### Fermi velocity and density of states near the Fermi level across crystals that contain nickel

The table below collects the Fermi velocity and density of states near the Fermi level for 17 crystals that contain nickel, computed with PBE in FLEUR MaX-R8.1. Just so it's clear where the structures come from, they had been relaxed with PBEsol beforehand, not with the method used for these values. As for the mean atomic mass, that's read straight off the formula rather than computed.

| crystal | mean Fermi velocity (×10⁵ m/s) | mean atomic mass (u) | DOS within 0.2 eV of the Fermi level (states/eV per atom) |
|---|---|---|---|
| CoNiCuRu (F-43m) | 1.524 | 70.56 | 1.222 |
| AlCoNiCu (F-43m) | 2.318 | 52.04 | 1.201 |
| ScVNi2 (P4/mmm) | 2.364 | 53.32 | 1.257 |
| AlNi3 (Cu3Au type) | 2.416 | 50.77 | 0.869 |
| Mn2CoNi (P2/m) | 2.558 | 56.88 | 1.589 |
| CoNiPtRu (P4mm) | 2.565 | 103.44 | 1.425 |
| MnCoNiPd (Pmm2) | 2.872 | 69.75 | 0.790 |
| Ni2Pt (CdI2 type) | 2.918 | 104.16 | 1.512 |
| Co2NiRh (R-3m) | 2.942 | 69.87 | 1.308 |
| NbNiSi (half-Heusler) | 3.160 | 59.89 | 0.921 |
| NiCl (rock salt) | 3.252 | 47.07 | 0.733 |
| MnNi2Si (Heusler) | 3.920 | 50.10 | 0.684 |
| LaNi (Cmcm) | 3.947 | 98.80 | 0.832 |
| Ni2SbBr (P-6m2) | 4.414 | 79.76 | 0.477 |
| ZnNiCu2 (P4/mmm) | 6.363 | 62.79 | 0.278 |
| ZnNi2Ge (Heusler) | 6.395 | 63.85 | 0.475 |
| ZnNiSb (half-Heusler) | 8.594 | 81.94 | 0.369 |

Nothing in the table has a density of states near the Fermi level above that of Mn2CoNi, 1.589 states/eV per atom, or below that of ZnNiCu2, 0.278 states/eV per atom. There's a trend here: go to a higher density of states near the Fermi level and the Fermi velocity tends to be lower. Take Ni2Pt and AlCoNiCu, though. The density of states near the Fermi level of Ni2Pt is higher, 1.512 states/eV per atom to 1.201 states/eV per atom, but its Fermi velocity, at 2.918 ×10⁵ m/s, is higher than the 2.318 ×10⁵ m/s of AlCoNiCu. A further pair goes against the trend. Comparing Co2NiRh with AlNi3, the density of states near the Fermi level is 1.308 states/eV per atom against 0.869 states/eV per atom, so Co2NiRh has the higher density of states near the Fermi level, while its Fermi velocity comes out higher: 2.942 ×10⁵ m/s against 2.416 ×10⁵ m/s. Here's one grouping: 3 crystals that contain zinc, with a mean density of states near the Fermi level of 0.374 states/eV per atom, and the others, with a mean of 1.059 states/eV per atom.